Values of density of states near the Fermi level and work function for 11 films with (001) faces are given below. They were calculated with the unnamed code at the PBEsol level.

| crystal | crystal structure | film | DOS within 0.2 eV of the Fermi level (states/eV per atom) | work function (eV) |
|---|---|---|---|---|
| WO2(001) | rutile | 5.3 Å | 0.2 | 3.77 |
| Sr2CrO4(001) | I4/mmm | 18.8 Å | 0.4 | 2.52 |
| Nb4O5(001) | P4_2/nmc | 4.8 Å | 0.5 | 4.05 |
| ZrHfSi2(001) | P2_1/c | 12.2 Å | 0.6 | 3.25 |
| Ti3V2Si10(001) | – | 11 Å, V at the surface | 0.6 | 4.14 |
| Ti2CN(001) | Pmmn | 6.0 Å | 0.6 | 4.05 |
| Nb(001) | bcc | 11.4 Å | 1.2 | 3.62 |
| Ga4Ru3(001) | C2/m | 4.8 Å | 1.2 | 4.30 |
| Co4Ru(001) | C2/m | 5.3 Å | 1.6 | 4.39 |
| Hf2Cu(001) | I4/mmm | 11.0 Å | 1.7 | 4.07 |
| Pd(001) | fcc | 11.6 Å | 2.1 | 5.27 |

Crystals with a higher density of states near the Fermi level mostly have a larger work function as well. Nb(001) and Nb4O5(001) go against this tendency. Nb(001) has the higher density of states near the Fermi level of the two (1.2 states/eV per atom against 0.5 states/eV per atom). Yet its work function is smaller: 3.62 eV against 4.05 eV. Of all crystals listed, Pd(001) has the highest density of states near the Fermi level (2.1 states/eV per atom) and WO2(001) the lowest (0.2 states/eV per atom). Averaged over the 3 crystals that contain oxygen, the density of states near the Fermi level is 0.4 states/eV per atom. Over the remaining crystals it is 1.2 states/eV per atom.